Films with (001) faces: calculated band gap, electron affinity and ionisation energy

The table below lists the calculated band gap, electron affinity and ionisation energy of 10 films with (001) faces. All values were obtained with HSE06@PBE in GPAW. Before these calculations, the structures had been relaxed with r2SCAN.

| crystal | crystal structure | film | band gap (eV) | electron affinity (eV) | ionisation energy (eV) |
|---|---|---|---|---|---|
| Cs2Se(001) | Pnma | 21.4 Å | 2.374 | 1.1 | 3.45 |
| PbS(001) | rock salt | 5.9 Å | 2.300 | 2.6 | 4.89 |
| SrTe(001) | – | 13 Å, Sr at the surface | 2.680 | 2.3 | 5.00 |
| SiGe2(001) | C2/c | 6.5 Å, H-capped | 1.821 | 3.2 | 5.02 |
| BaTeO3(001) | P2_1/m | 6.8 Å | 4.991 | 1.2 | 6.19 |
| AgCl(001) | rock salt | 8.2 Å | 2.563 | 4.0 | 6.61 |
| BaWO4(001) | I4_1/a | 9.4 Å | 6.335 | 1.8 | 8.13 |
| ZrO2(001) | P2_1/c | 10.3 Å | 5.450 | 2.8 | 8.24 |
| NaReO4(001) | I4_1/a | 11.5 Å | 5.171 | 4.1 | 9.22 |
| GeO2(001) | rutile | 5.8 Å | 4.228 | 5.3 | 9.52 |

In general, the ionisation energy is higher where the electron affinity is larger, although the trend is not strict. Compare PbS(001) with BaTeO3(001). The electron affinity is larger for PbS(001) (2.6 eV against 1.2 eV), but the ionisation energy of PbS(001) is lower (4.89 eV against 6.19 eV). The comparison of SiGe2(001) with BaWO4(001) departs from the tendency as well, since SiGe2(001) has the larger electron affinity, 3.2 eV compared with 1.8 eV, while its ionisation energy is lower, at 5.02 eV against 8.13 eV. The 5 crystals that contain oxygen have a mean ionisation energy of 8.26 eV, while the others average 4.99 eV.